# Crystals that contain sulfur compared by volume per atom and density

We calculated the volume per atom and density of 7 crystals that contain sulfur with Stillinger-Weber, using LAMMPS, and list them in the table. The mean atomic mass needs no calculation of the crystal, since it follows from the formula alone.

| crystal | structure | volume per atom (Å³) | mean atomic mass (u) | density (g/cm³) |
|---|---|---|---|---|
| ZnCd2S3 | Cmc2_1 | 23.0 | 64.40 | 4.640 |
| Zn2Cd3Se3S2 | Cm | 24.5 | 76.90 | 5.217 |
| Cd2SeS | Pm | 26.2 | 83.96 | 5.316 |
| Zn3CdS4 | Pm | 21.0 | 54.60 | 4.313 |
| Zn5Se2S3 | Cm | 21.2 | 58.10 | 4.553 |
| Hg3SeS2 | Cc | 26.1 | 124.14 | 7.904 |
| Cd3Hg3Te2SeS3 | P31m | 28.2 | 114.11 | 6.731 |

The largest volume per atom belongs to Cd3Hg3Te2SeS3 (28.2 Å³) and the smallest to Zn3CdS4 (21.0 Å³). Crystals with a larger volume per atom tend to have a higher mean atomic mass as well. One exception is Cd2SeS, which has a larger volume per atom than Hg3SeS2 (26.2 Å³ against 26.1 Å³) but a lower mean atomic mass (83.96 u against 124.14 u).